## Results: volume per atom and density of crystals of three elements

This section reports the volume per atom and density of 11 crystals of three elements. The values were calculated with VASP, using PBE+D3(BJ). The column of mean atomic mass is given for reference and follows from the formula alone.

```
crystal   structure  volume per atom (Å³)  mean atomic mass (u)  density (g/cm³)
Ga3InSb4        R3m                30.372                 101.4            5.543
In2SeS           Pm                27.768                  85.2            5.093
ReMoS4           Pm                17.024                  68.4            6.672
CaHg2As2     I4/mmm                25.064                 118.2            7.832
MgSnN2         P3m1                14.070                  42.8            5.046
ZrRe2O8       P-3m1                16.719                  53.8            5.342
TaSbBr         P3m1                22.881                 127.5            9.256
BiSbS2         P3m1                26.087                  98.7            6.284
TaSnS4         P3m1                20.736                  71.3            5.711
ZrMoS4           Cm                18.821                  52.6            4.638
W2Se3S         P3m1                19.212                 106.1            9.171
```

When the crystals are compared in pairs, the one with the larger volume per atom usually also has the higher mean atomic mass. This does not hold for Ga3InSb4 compared with TaSbBr. With a larger volume per atom, 30.372 Å³ versus 22.881 Å³, Ga3InSb4 nonetheless has a lower mean atomic mass, 101.4 u versus 127.5 u.